**Calculated density and formation energy for crystals that contain phosphorus**

I ran PBEsol calculations in VASP 6.6.1 for 8 crystals that contain phosphorus, and the table gives the resulting density and formation energy. The mean atomic mass was not a result of the calculations but followed from the formula.

```
crystal      structure  density (g/cm³)  mean atomic mass (u)  formation energy (eV/atom)
Au3P             P-3m1            14.59                 155.5                      0.1999
Zr4Hf2P5C         P3m1             7.30                  74.1                     −1.2901
GaIn4As4P         Imm2             5.39                  86.0                     −0.2040
Ga2InSbP2         P3m1             4.95                  73.0                     −0.1275
Al2GaInAs3P       Amm2             4.38                  61.8                     −0.3345
TiP          rock salt             4.37                  39.4                     −1.1747
SnSbPS6             R3             4.14                  51.5                     −0.1601
Sc2AlGa3P6        P31m             3.21                  42.7                     −0.5259
```

There was a general tendency for a higher mean atomic mass to go with a higher density. This did not hold for GaIn4As4P compared with Zr4Hf2P5C. With a higher mean atomic mass of 86.0 u against 74.1 u, GaIn4As4P still had a lower density, 5.39 g/cm³ against 7.30 g/cm³. GaIn4As4P came out less dense than Zr4Hf2P5C even though its atoms were heavier. This was because they took up more room, 26.49 Å³ per atom against 16.84 Å³, and density is the mean atomic mass divided by the volume per atom. Of all the crystals in the table, Au3P came out with the highest density, 14.59 g/cm³, while Sc2AlGa3P6 came out with the lowest density, 3.21 g/cm³.